Listed below are band gap, surface energy, mean nearest-neighbour distance and density of states near the Fermi level of 9 films that contain aluminium. Every value was calculated with PBE using Quantum ESPRESSO 7.5.

```
crystal          crystal structure    film  band gap (eV)  surface energy (J/m²)  mean nearest-neighbour distance (Å)  DOS within 0.2 eV of the Fermi level (states/eV per atom)
TiAl(110)                   P4/mmm  14.0 Å            0.0                  1.649                               2.8020                                                      0.990
Al4CuRh(100)                  I422  12.1 Å            0.0                  1.490                               2.5144                                                      0.442
ZrAlN2(10-10)                P-3m1   5.2 Å            0.0                  1.608                               2.0328                                                      0.503
Al2Ni3Sb2(010)                  Cm   7.9 Å            0.0                  1.099                               2.4667                                                      0.470
Zn2AlNi3(101)               P4/mmm   5.3 Å            0.0                  1.780                               2.4142                                                      0.535
NbAl2Ru3(10-10)              P-3m1   7.5 Å            0.0                  2.504                               2.5753                                                      0.606
Al5Ni2Cu3(110)              P4/mmm   6.2 Å            0.0                  1.166                               2.5120                                                      0.354
Al4AuPd(11-20)                R-3m   6.4 Å            0.0                  1.198                               2.5536                                                      0.482
Ta2AlCu(110)                  Pmmm   9.3 Å            0.0                  2.068                               2.7252                                                      0.828
```

In most cases, the surface energy is higher where the density of states near the Fermi level is higher. Compare TiAl(110) with NbAl2Ru3(10-10): TiAl(110) has the higher density of states near the Fermi level, 0.990 states/eV per atom against 0.606 states/eV per atom, and still its surface energy (1.649 J/m²) is lower than that of NbAl2Ru3(10-10) (2.504 J/m²).

On average, the surface energy is 1.348 J/m² for the 3 crystals that contain nickel and 1.753 J/m² for the others. Looking at the surface energy alone, the range runs from 1.099 J/m² for Al2Ni3Sb2(010) to 2.504 J/m² for NbAl2Ru3(10-10).